Table of computed volume per atom, formation energy and density for crystals that contain oxygen

Calculations with MACE-MPA-0 in MACE provided the volume per atom, formation energy and density of the 11 crystals that contain oxygen collected in the following table. The mean atomic mass given in the table is not a result of the calculations. It follows directly from the chemical formula.

\begin{tabular}{lrrrrr}
\hline
crystal & structure & volume per atom (Å³) & formation energy (eV/atom) & density (g/cm³) & mean atomic mass (u) \\
\hline
TiGe2SnO6 & Fm-3m & 12.465 & -1.615 & 5.4 & 40.8 \\
NbRu3O8 & Cmmm & 11.250 & -1.536 & 6.4 & 43.7 \\
AlPO4 & P2\_1 & 16.372 & -2.837 & 2.1 & 20.3 \\
Mg2AlInO5 & P6\_3/mmc & 11.715 & -2.609 & 4.3 & 30.0 \\
Ga2O3 & R-3 & 10.460 & -1.932 & 6.0 & 37.5 \\
Ce2ZrO6 & P-3m1 & 12.833 & -3.559 & 6.7 & 51.9 \\
MgCu3O4 & Pm-3m & 9.511 & -1.142 & 6.1 & 34.9 \\
NaGaSi2O6 & C2/c & 10.914 & -2.605 & 3.7 & 24.5 \\
LaSb5O12 & R-3m & 14.644 & -1.896 & 5.9 & 52.2 \\
YNbO4 & Cmmm & 13.763 & -3.136 & 4.9 & 41.0 \\
KLi6BiO6 & R-3m & 11.306 & -1.806 & 4.0 & 27.6 \\
\hline
\end{tabular}

In general, the mean atomic mass tends to be higher where the density is higher. A counterexample is provided by MgCu3O4 and YNbO4. With a density of 6.1 g/cm³, MgCu3O4 exceeds the 4.9 g/cm³ of YNbO4 in this respect, yet its mean atomic mass is lower: 34.9 u, as opposed to 41.0 u for YNbO4. The lower density of YNbO4 compared with MgCu3O4, despite its heavier atoms, follows from its greater volume per atom, 13.763 Å³ as opposed to 9.511 Å³. Density being mean atomic mass over volume per atom, the additional space more than compensates for the greater mass. The density ranges from 2.1 g/cm³ for AlPO4 to 6.7 g/cm³ for Ce2ZrO6. Ga2O3 and LaSb5O12 have nearly the same density, 6.0 g/cm³ and 5.9 g/cm³, yet their mean atomic masses differ clearly, at 37.5 u and 52.2 u.